## Computed volume per atom, elastic constant C33, maximum zone-centre phonon frequency without LO shift and minimum optical phonon frequency of selected crystals of space group P4/mmm

Below are the volume per atom, elastic constant C33, maximum zone-centre phonon frequency without LO shift and minimum optical phonon frequency of 13 crystals of space group P4/mmm. They were calculated, not measured. The method was rigid-ion Morse, and the program was LAMMPS.

| crystal | volume per atom (Å³) | C33 (GPa) | max. phonon at Γ, no LO shift (cm⁻¹) | min. optical phonon at Γ (cm⁻¹) |
|---|---|---|---|---|
| Ba2SrZr3O9 | 14.64 | 383.60 | 880.36 | 69.80 |
| Sr3Zr2SnO9 | 14.10 | 358.09 | 900.51 | 70.55 |
| SrZnO2 | 13.93 | 187.66 | 582.82 | -234.04 |
| Ba4CaSn5O15 | 13.82 | 273.86 | 806.19 | -51.96 |
| Ba2CaTi3O9 | 12.35 | 237.21 | 769.97 | 92.53 |
| CaTi2ZnO6 | 11.28 | 285.24 | 771.64 | -118.12 |
| BaCaGe2O6 | 11.27 | 261.21 | 802.44 | 138.13 |
| BaTiAl2O6 | 10.74 | 298.84 | 855.52 | -245.20 |
| SrTiAl2O6 | 10.35 | 314.55 | 857.61 | -244.45 |
| CaTiAl2O6 | 9.99 | 330.06 | 866.35 | -244.11 |
| CaZrAl2O6 | 9.82 | 358.06 | 893.16 | -132.98 |
| MgCo3O4 | 9.54 | 272.18 | 641.19 | 125.57 |
| Mg3ZnO4 | 9.41 | 301.97 | 668.19 | 145.62 |

Ba2SrZr3O9 has the highest elastic constant C33 of the table, 383.60 GPa. SrZnO2 has the lowest, 187.66 GPa. Crystals with a higher maximum zone-centre phonon frequency without LO shift mostly have a higher elastic constant C33 as well. Ba4CaSn5O15 does not fit this pattern when set beside Mg3ZnO4. Its maximum zone-centre phonon frequency without LO shift is higher, 806.19 cm⁻¹ against 668.19 cm⁻¹. Its elastic constant C33 is lower, 273.86 GPa against 301.97 GPa. The mean elastic constant C33 is 366.58 GPa for the 3 crystals that contain zirconium. For the rest it is 276.28 GPa. The series CaTiAl2O6 330.06 GPa, SrTiAl2O6 314.55 GPa, BaTiAl2O6 298.84 GPa follows one group of the periodic table downward. Each step lowers the elastic constant C33.

In the table, a minus sign marks a frequency as imaginary. Any imaginary frequency means the structure is not stable as given.